### Computed elastic constant C44 and transverse speed of sound of crystals that contain lanthanum

Calculations with MACE-MPA-0, performed in MACE, yield the elastic constant C44 and transverse speed of sound of the 9 crystals that contain lanthanum listed below.

| crystal | structure | C44 (GPa) | transverse speed of sound (km/s) |
|---|---|---|---|
| LaInRh2Pb | I4mm | 11.44 | 1.16 |
| LaRuBi2O6 | R3 | 31.55 | 1.45 |
| LaGe3 | Cu3Au type | 42.87 | 2.25 |
| La5YO9 | P3m1 | 57.84 | 2.09 |
| La4Zr3O12 | R-3 | 70.80 | 3.25 |
| KLaHf2O6 | Fm-3m | 75.35 | 3.51 |
| LaFePtSi2 | I-4m2 | 76.34 | 2.83 |
| LaY2N3 | P-3m1 | 88.76 | 3.88 |
| LaYAl2O6 | P-3m1 | 114.70 | 2.70 |

The elastic constant C44 and the transverse speed of sound tend to rise together across the table. The tendency does not hold for LaYAl2O6 and KLaHf2O6. With an elastic constant C44 of 114.70 GPa, LaYAl2O6 exceeds KLaHf2O6 (75.35 GPa), but the transverse speed of sound of LaYAl2O6, 2.70 km/s, is lower than that of KLaHf2O6, 3.51 km/s. The highest transverse speed of sound in the table belongs to LaY2N3, with 3.88 km/s, and the lowest to LaInRh2Pb, with 1.16 km/s.